# Crystals of three elements: calculated formation energy, band gap and density

For 9 crystals of three elements I calculated the formation energy, band gap and density with r2SCAN+D3(BJ), running the calculations in VASP 6.6.1. The results are in the table that follows. The mean atomic mass is given by the formula and does not depend on the calculations.

```
crystal    structure  formation energy (eV/atom)  band gap (eV)  mean atomic mass (u)  density (g/cm³)
Bi3SbTe6         R3m                      -0.233           0.56                   151            7.316
NbW3Te8           Pm                      -0.210           0.00                   139            8.966
Sb4Te3Se3         Cm                      -0.217           0.24                   111            6.137
PtSeS         P2_1/m                      -0.469           0.29                   102            8.511
Hf2SeS3        P-3m1                      -1.810           1.07                    89            6.408
Ti4Te5S3          Cm                      -1.099           0.00                    77            5.231
VBiC2         P6_3mc                       0.831           0.23                    71            6.898
CaSb2O6        P-31m                      -2.182           3.62                    42            5.298
GaB5N6         P-62m                      -1.092           4.44                    17            3.007
```

Of all the crystals here, NbW3Te8 has the highest density (8.966 g/cm³), while GaB5N6 has the lowest (3.007 g/cm³). A higher density usually goes with a higher mean atomic mass here. The tendency does not hold for VBiC2 and Sb4Te3Se3. The density of VBiC2 is 6.898 g/cm³ and that of Sb4Te3Se3 is 6.137 g/cm³, but the mean atomic mass of VBiC2, 71 u, is lower than the 111 u of Sb4Te3Se3. I find Sb4Te3Se3 less dense than VBiC2 even though its atoms are heavier. Each atom occupies 29.95 Å³, against 17.09 Å³ in VBiC2, and this outweighs the extra mass.